Below are 8 point defects in crystals that contain fluorine with their maximum atomic spin moment and maximum gap near the Fermi level. We computed them with PBE+D3, using CP2K. The relaxed structures come from PBEsol.

```
crystal  crystal structure                                                                 defect  max. spin moment of an atom (μB)  max. gap near the Fermi level (eV)
RbF              rock salt                                       H interstitial, cell of 33 atoms                              0.91                               3.102
SrF2              fluorite                                             In-doped, cell of 24 atoms                              0.86                               3.704
Mg3ZnF8               Immm                              F vacancy (site 2 of 3), cell of 35 atoms                              0.71                               3.366
KLuF4                 R-3m                                           Lu vacancy, cell of 23 atoms                              0.58                               5.274
RbBF4                 Cmcm                                             Zn-doped, cell of 36 atoms                              0.21                               5.939
KF               rock salt                                            F vacancy, cell of 31 atoms                              0.13                               5.040
CsKH2F4               I422  Cs vacancy, −1.5% biaxial strain in the (001) plane, cell of 31 atoms                              0.09                               6.656
MgCdF4                Cmmm  Mg vacancy, +1.5% biaxial strain in the (010) plane, cell of 23 atoms                              0.00                               4.597
```

The largest maximum gap near the Fermi level is found for the Cs vacancy in CsKH2F4 (6.656 eV), the smallest maximum gap near the Fermi level for the H interstitial in RbF (3.102 eV). In most cases, the crystal with the larger maximum gap near the Fermi level has the smaller maximum atomic spin moment. Zn-doped RbBF4 is an exception. Its maximum gap near the Fermi level is larger than that of the Mg vacancy in MgCdF4 (5.939 eV against 4.597 eV), but its maximum atomic spin moment is larger (0.21 μB against 0.00 μB). Of the crystals, 3 contain potassium. Their mean maximum gap near the Fermi level is 5.657 eV, against 4.142 eV for the others.